The workflow computed lattice parameter a, density, degree of spin polarisation near the Fermi level and maximum atomic spin moment for 6 crystals of space group I-42m that contain sulfur. It used PBE as the method and VASP as the program. The results are collected in the following table.

<table>
<tr><th>crystal</th><th>a (Å)</th><th>density (g/cm³)</th><th>degree of spin polarisation (%)</th><th>max. spin moment of an atom (μB)</th></tr>
<tr><td>FeCu2GeS4</td><td>7.526</td><td>4.25</td><td>54</td><td>3.11</td></tr>
<tr><td>CrCu2SnS4</td><td>5.659</td><td>4.28</td><td>74</td><td>2.28</td></tr>
<tr><td>MnCu2SnS4</td><td>5.513</td><td>4.31</td><td>18</td><td>4.11</td></tr>
<tr><td>CoCu2SnS4</td><td>5.425</td><td>4.56</td><td>40</td><td>2.05</td></tr>
<tr><td>NiCu2SnS4</td><td>5.381</td><td>4.63</td><td>24</td><td>0.58</td></tr>
<tr><td>CoCu2SiS4</td><td>5.208</td><td>3.99</td><td>67</td><td>2.12</td></tr>
</table>

- In this table, a higher density tends to go with a lower degree of spin polarisation near the Fermi level. The tendency has exceptions.
- Compare CrCu2SnS4 with FeCu2GeS4. The density is 4.28 g/cm³ for CrCu2SnS4 and 4.25 g/cm³ for FeCu2GeS4, so it is higher for CrCu2SnS4. The degree of spin polarisation near the Fermi level is 74 % for CrCu2SnS4 and 54 % for FeCu2GeS4, which is higher for CrCu2SnS4.
- The density ranges from 3.99 g/cm³ for CoCu2SiS4 to 4.63 g/cm³ for NiCu2SnS4.

Some of the crystals listed exist only on paper. These calculations cannot show whether all of them can be made.